**Calculated longitudinal speed of sound, mean nearest-neighbour distance, elastic constant C12 and minimum optical phonon frequency of crystals of space group P3m1**

The table lists the longitudinal speed of sound, mean nearest-neighbour distance, elastic constant C12 and minimum optical phonon frequency of 13 crystals of space group P3m1, calculated with PBE in CP2K.

| crystal | longitudinal speed of sound (km/s) | mean nearest-neighbour distance (Å) | C12 (GPa) | min. optical phonon at Γ (cm⁻¹) |
|---|---|---|---|---|
| Ge3Sn2Pb3 | 2.91 | 2.774 | 26.5 | 20.1 |
| Si2Ge3Sn | 5.17 | 2.467 | 33.1 | 51.5 |
| Cd4TeSeS2 | 3.55 | 2.646 | 36.4 | 19.5 |
| LiAlS2 | 5.62 | 2.244 | 36.7 | 87.6 |
| InBSbP | 5.00 | 2.224 | 36.9 | 56.0 |
| Al2GaSbP2 | 5.68 | 2.435 | 39.4 | 59.7 |
| Zn2SeS | 4.71 | 2.395 | 46.4 | 60.5 |
| In2PN | 4.68 | 2.305 | 56.8 | 59.6 |
| MnZnSO | 5.42 | 2.116 | 71.1 | 74.2 |
| YGaN2 | 5.78 | 2.049 | 83.9 | 138.6 |
| YScInN3 | 6.96 | 2.334 | 103.2 | 97.8 |
| WSiC2 | 6.73 | 1.938 | 126.4 | 153.9 |
| NbCrCN | 8.98 | 2.104 | 198.7 | 238.0 |

Crystals with a higher elastic constant C12 mostly also have a higher minimum optical phonon frequency. One exception is In2PN. Its elastic constant C12 is higher than that of LiAlS2 (56.8 GPa against 36.7 GPa), but its minimum optical phonon frequency, 59.6 cm⁻¹, is lower than that of LiAlS2, 87.6 cm⁻¹. Averaged over the 4 crystals that contain nitrogen, the elastic constant C12 is 110.7 GPa, compared with 50.3 GPa for the remaining crystals.